This table gives the density and volume per atom of 13 crystals of space group P4mm. The figures were calculated, using PBEsol within VASP 6.6.1. Some of these crystals exist only on paper, and calculations of this kind do not show whether all of them can be made.

```
crystal       density (g/cm³)  volume per atom (Å³)
Ta3Nb3CN5                11.8                 10.59
ScAlInN3                  5.8                 10.88
YSc4BN6                   4.4                 11.37
Mn3ZnAl5Cu3               6.1                 12.71
VNi2PdGe2                 8.9                 13.12
Ta2SeSN2                 10.5                 13.15
MgV3Cu3Pd                 7.4                 13.25
ZrSnO3                    6.0                 14.25
Mn2Cu2SbAs                8.0                 14.95
YTaCu2Si4                 6.8                 15.45
Nb2CuAg                   9.2                 16.14
LaInCu2Te2O2              7.3                 19.07
CaTl2Si2                  5.9                 28.53
```

- The volume per atom and the density show no obvious connection across these crystals.
- Density is the mean atomic mass divided by the volume per atom. With the mass in u and the volume in Å³, multiplying by 1.6605 gives g/cm³.
- The mean volume per atom is 11.50 Å³ among the 4 crystals that contain nitrogen and 16.39 Å³ among those that do not.
- The largest volume per atom in the table belongs to CaTl2Si2, at 28.53 Å³, and the smallest to Ta3Nb3CN5, at 10.59 Å³.